Calculated transverse speed of sound and band gap of crystals of space group C2/m

The table lists transverse speed of sound and band gap for 9 crystals of space group C2/m. All values were calculated with PBEsol in VASP 6.6.1.

```
crystal	transverse speed of sound (km/s)	band gap (eV)
Li4BrCl3	2.91	5.47
Mg3BiSb	1.87	0.00
ZrHfN2	3.98	0.00
Mg	3.37	0.00
W6C5	3.62	0.00
GeSn2Se4	1.67	0.00
AlNi	3.61	0.00
WAs2	2.94	0.00
AgAuPt2	1.82	0.00
```

ZrHfN2 has the highest transverse speed of sound in the table, 3.98 km/s. The lowest transverse speed of sound belongs to GeSn2Se4, with 1.67 km/s. In this table, the band gap does not follow the transverse speed of sound in any clear way. Compare Li4BrCl3 and WAs2. The transverse speed of sound is 2.91 km/s and 2.94 km/s, nearly equal. The band gap is 5.47 eV and 0.00 eV, clearly different.